Sheets that contain hafnium: effective hole mass, band gap and layer spacing

We calculated the effective hole mass, band gap and layer spacing of 14 sheets that contain hafnium with PBE+D3(BJ), using GPAW, and collected the results in the table below.

\begin{tabular}{lrrrr}
\hline
crystal & form & hole mass (mₑ) & band gap (eV) & layer spacing (Å) \\
\hline
ZrHfN2Cl2 & 2 layers & 1.910 & 2.040 & 9.200 \\
HfPt2S6 & 2 layers & 1.014 & 1.216 & 5.778 \\
HfS2 & 3 layers & 0.264 & 1.091 & 5.776 \\
ZrHf3S8 & 2 layers & 0.260 & 1.075 & 5.779 \\
ZrHf2S6 & 2 layers & 0.261 & 1.066 & 5.776 \\
ZrHfS4 & 2 layers & 0.262 & 1.033 & 5.766 \\
HfS3 & 2 layers & 0.480 & 1.032 & 8.854 \\
Hf2SeS3 & 2 layers & 0.221 & 0.765 & 5.900 \\
ZrHf3Se3S5 & 2 layers & 0.203 & 0.564 & 5.929 \\
Hf2TiS6 & 2 layers & 0.222 & 0.512 & 5.724 \\
ZrHf3Se7S & 2 layers & 0.185 & 0.400 & 6.067 \\
ZrHf3Se8 & 2 layers & 0.176 & 0.347 & 6.091 \\
ZrHfSe4 & 2 layers & 0.176 & 0.310 & 6.079 \\
HfTiS4 & 2 layers & 0.210 & 0.307 & 5.672 \\
\hline
\end{tabular}

The 11 crystals that contain sulfur have a mean effective hole mass of 0.326 mₑ, compared with 0.754 mₑ for the others. Broadly speaking, the crystals whose band gap is larger are also the ones whose effective hole mass is larger. For ZrHf3S8 against HfS3 it works the other way: the larger band gap belongs to ZrHf3S8 (1.075 eV against 1.032 eV), but the effective hole mass of ZrHf3S8 is smaller (0.260 mₑ against 0.480 mₑ).